Status of the minimum optical phonon frequency, elastic constant C11, linear thermal expansion coefficient at 300 K and elastic constant C12 calculations for crystals of space group P3m1

Below are the minimum optical phonon frequency, elastic constant C11, linear thermal expansion coefficient at 300 K and elastic constant C12 for 11 crystals of space group P3m1. I obtained every value from PET-OMAD-S calculations run in UPET.

```
crystal,min. optical phonon at Γ (cm⁻¹),C11 (GPa),linear thermal expansion at 300 K (×10⁻⁶/K),C12 (GPa)
BaAlSiH,142.38,119.23,13.2,33
YScInN3,106.45,335.34,9.6,109
LuCuS2,75.17,118.25,7.6,55
Zn2BeS3,65.23,137.53,6.9,54
Ga2SbP,51.89,103.81,6.4,43
Ga2BSb3,38.93,102.36,6.2,36
AlInSbAs,43.13,86.50,6.0,38
YScN2,150.09,193.15,5.4,146
AlGa2As3,52.66,121.76,5.1,40
SiSn,41.64,99.75,4.2,40
AlB2N3,232.37,552.35,2.8,162
```

Of the crystals in the table, AlB2N3 has the highest minimum optical phonon frequency (232.37 cm⁻¹) and Ga2BSb3 the lowest minimum optical phonon frequency (38.93 cm⁻¹). As far as I can see, the elastic constant C11 tends to follow the minimum optical phonon frequency: where the minimum optical phonon frequency is higher, the elastic constant C11 is usually higher too.

The trend does not hold for BaAlSiH and Zn2BeS3. Although the minimum optical phonon frequency of BaAlSiH is higher (142.38 cm⁻¹ compared with 65.23 cm⁻¹), its elastic constant C11 of 119.23 GPa is lower than the 137.53 GPa of Zn2BeS3. LuCuS2 and AlGa2As3 break the tendency as well. In my results LuCuS2 has the higher minimum optical phonon frequency, 75.17 cm⁻¹ against 52.66 cm⁻¹ for AlGa2As3, while its elastic constant C11 of 118.25 GPa is lower than the 121.76 GPa I obtained for AlGa2As3. I split the table: the mean minimum optical phonon frequency is 162.97 cm⁻¹ for the 3 crystals that contain nitrogen and 63.88 cm⁻¹ for the remaining ones. Some of these crystals exist only on paper, and calculations of this kind cannot show whether each of them can be made.